Electron affinity and minimum direct gap across films with (100) faces

The table below lists the electron affinity and minimum direct gap of 9 films with (100) faces. All values were calculated with TPSS in VASP. Structural relaxation preceded these calculations and was done with PBEsol.

| crystal | crystal structure | film | electron affinity (eV) | minimum direct gap (eV) |
|---|---|---|---|---|
| SnSiO4(100) | Pmn2_1 | 7.4 Å | 5.7 | 0.755 |
| Mg2SiSnN4(100) | I-4 | 11.8 Å | 5.0 | 0.262 |
| ZnCd2SeS2(100) | I-4m2 | 8.1 Å | 4.0 | 1.734 |
| Ga3In2As4P(100) | I-4m2 | 8.2 Å | 3.9 | 1.187 |
| HgCdTe2(100) | Pmn2_1 | 9.2 Å | 3.9 | 1.367 |
| ZnCl2(100) | Pna2_1 | 9.6 Å | 3.6 | 3.586 |
| HfTiO4(100) | Pmn2_1 | 7.8 Å | 3.3 | 4.060 |
| MgSiN2(100) | Pna2_1 | 13.2 Å | 2.4 | 2.486 |
| ZrO2(100) | P4_2/nmc | 7.2 Å | 2.2 | 3.695 |

The electron affinity ranges from 2.2 eV for ZrO2(100) to 5.7 eV for SnSiO4(100). The electron affinity and the minimum direct gap tend to move in opposite directions. ZnCd2SeS2(100) and Ga3In2As4P(100) run against this tendency. ZnCd2SeS2(100) has the larger electron affinity (4.0 eV against 3.9 eV), yet its minimum direct gap is larger (1.734 eV against 1.187 eV).